## Crystals of space group Immm that contain gallium: lattice parameter b and mean nearest-neighbour distance

The table below gives the lattice parameter b and mean nearest-neighbour distance of 8 crystals of space group Immm that contain gallium, calculated with MACE-MPA-0 in MACE 0.3.16.

| crystal | b (Å) | mean nearest-neighbour distance (Å) |
|---|---|---|
| Mn3Ga4 | 4.1025 | 2.538 |
| Al2GaN3 | 4.1333 | 2.041 |
| GaIn2N3 | 4.5858 | 2.230 |
| Sc3Ga2N5 | 4.5197 | 2.161 |
| Zn3Ga | 4.9942 | 2.626 |
| YGa2N3 | 4.7379 | 2.133 |
| GaSbSe3 | 5.7447 | 2.831 |
| GaIn2Te3 | 6.1733 | 3.074 |

The mean nearest-neighbour distances and lattice parameters b broadly rise together: crystals with a larger mean nearest-neighbour distance mostly show a larger lattice parameter b. Compare Mn3Ga4 with YGa2N3: the mean nearest-neighbour distance is 2.538 Å for Mn3Ga4 and 2.133 Å for YGa2N3, so larger for Mn3Ga4, whereas the lattice parameter b of Mn3Ga4, 4.1025 Å, is smaller than that of YGa2N3, 4.7379 Å. At 6.1733 Å, the lattice parameter b of GaIn2Te3 is the largest in the table. The lattice parameter b of Mn3Ga4, at 4.1025 Å, is the smallest. Taking the 4 crystals that contain nitrogen separately gives a mean lattice parameter b of 4.4942 Å, while the remaining crystals average 5.2537 Å.